Below are work function, density of states near the Fermi level, net spin moment per atom and mean nearest-neighbour distance of 10 films that contain oxygen. All values come from PBEsol calculations in SIESTA.

| crystal | crystal structure | film | work function (eV) | DOS within 0.2 eV of the Fermi level (states/eV per atom) | net moment per atom (μB) | mean nearest-neighbour distance (Å) |
|---|---|---|---|---|---|---|
| MnO(110) | – | 9 Å, Mn at the surface | 3.2 | 0.6 | 2.3 | 2.104 |
| Mn2FeO3(110) | – | 9 Å, Fe at the surface | 3.7 | 0.7 | 2.1 | 2.057 |
| Mn2CoO3(110) | – | 9 Å, Co at the surface | 4.1 | 0.7 | 1.9 | 2.028 |
| CrFeNiO3(001) | – | 13 Å, Cr at the surface | 2.8 | 0.8 | 1.5 | 2.078 |
| Mn2CdO3(110) | – | 9 Å, Cd at the surface | 4.3 | 0.5 | 1.4 | 2.086 |
| FeNiCuO3(001) | – | 13 Å, Cu at the surface | 4.8 | 0.6 | 1.1 | 2.024 |
| Cr2SeO3(100) | – | 9 Å, Se at the surface | 5.4 | 0.4 | 0.7 | 1.927 |
| CrO2(100) | – | 9 Å, O at the surface | 5.9 | 0.4 | 0.7 | 1.825 |
| CrAg2O2(10-10) | P-3m1 | 5.0 Å | 4.5 | 0.3 | 0.5 | 2.016 |
| Sr2CrO4(001) | I4/mmm | 12.7 Å | 2.2 | 0.4 | 0.3 | 2.090 |

The net spin moment per atom ranges from 0.3 μB for Sr2CrO4(001) to 2.3 μB for MnO(110). The net spin moment per atom and the density of states near the Fermi level largely follow each other: a larger net spin moment per atom usually comes with a higher density of states near the Fermi level.

An exception: the net spin moment per atom of MnO(110) is larger than that of CrFeNiO3(001) (2.3 μB against 1.5 μB), whereas its density of states near the Fermi level is lower (0.6 states/eV per atom against 0.8 states/eV per atom). The mean net spin moment per atom is 1.9 μB for the 4 crystals that contain manganese and 0.8 μB for the remainder.